Ionisation energy and electron affinity for a set of films that contain calcium

The table below lists the ionisation energy and electron affinity of 8 films that contain calcium. All values were calculated with PBEsol in CP2K. Before these calculations, the structures were relaxed with a different method, r2SCAN.

| crystal | crystal structure | film | ionisation energy (eV) | electron affinity (eV) |
|---|---|---|---|---|
| Ca2SF2(10-11) | P-3m1 | 9.0 Å | 2.3 | 1.04 |
| BaSrCa2Sb2O(100) | I4mm | 9.6 Å | 2.5 | 2.03 |
| Ca2AuN(110) | Cmcm | 3.4 Å | 2.6 | 2.07 |
| SrCaSb(100) | I4/mmm | 9.7 Å | 2.6 | 2.49 |
| SrCaCu2P2(11-20) | P-3m1 | 8.0 Å | 3.5 | 2.83 |
| CaZn2P2(11-20) | P-3m1 | 6.0 Å | 4.3 | 3.57 |
| CaMoO4(001) | I4_1/a | 8.5 Å | 7.6 | 4.27 |
| CaCu2O3(100) | Pmmn | 4.1 Å | 4.8 | 4.52 |

In most cases, a larger electron affinity goes together with a higher ionisation energy. The trend does not hold for CaCu2O3(100) and CaMoO4(001). Although CaCu2O3(100) has the larger electron affinity of the two (4.52 eV against 4.27 eV), its ionisation energy is lower than that of CaMoO4(001) (4.8 eV against 7.6 eV). Averaged over the 3 crystals that contain oxygen, the electron affinity is 3.61 eV. For the others, the mean is 2.40 eV.